# Density and mean nearest-neighbour distance of crystals of space group Cm

For 8 crystals of space group Cm, the table gives density and mean nearest-neighbour distance. The values come from SevenNet-0+D3(BJ) calculations that I run in SevenNet 0.13.0. The mean atomic mass is taken from the formula, not from the calculations.

| crystal | density (g/cm³) | mean nearest-neighbour distance (Å) | mean atomic mass (u) |
|---|---|---|---|
| CdHg3Se4 | 7.3 | 2.667 | 129 |
| Y3Ga2In3N8 | 7.1 | 2.241 | 54 |
| HgCdSe2 | 6.7 | 2.663 | 118 |
| AlGaSe3 | 5.0 | 2.443 | 67 |
| Mg2Zn3CdO6 | 4.9 | 1.997 | 38 |
| AlGaO3 | 4.8 | 1.831 | 29 |
| GaAlN2 | 4.7 | 1.906 | 31 |
| AlGaS3 | 3.4 | 2.295 | 39 |

- Of all the crystals here, CdHg3Se4 comes out with the highest density (7.3 g/cm³), while AlGaS3 has the lowest (3.4 g/cm³).
- The density and the mean atomic mass mostly go together. A higher density usually comes with a higher mean atomic mass.
- Against this tendency, AlGaO3 has a higher density than AlGaS3 (4.8 g/cm³ against 3.4 g/cm³) and yet a lower mean atomic mass (29 u against 39 u).
- The atoms of AlGaS3 are heavier, yet it is less dense than AlGaO3. The reason is that they take up more room, 18.8 Å³ per atom against 10.1 Å³, and density is the mean atomic mass divided by the volume per atom.
- The mean density is 4.5 g/cm³ among the crystals that contain aluminium (there are 4) and 6.5 g/cm³ among the others.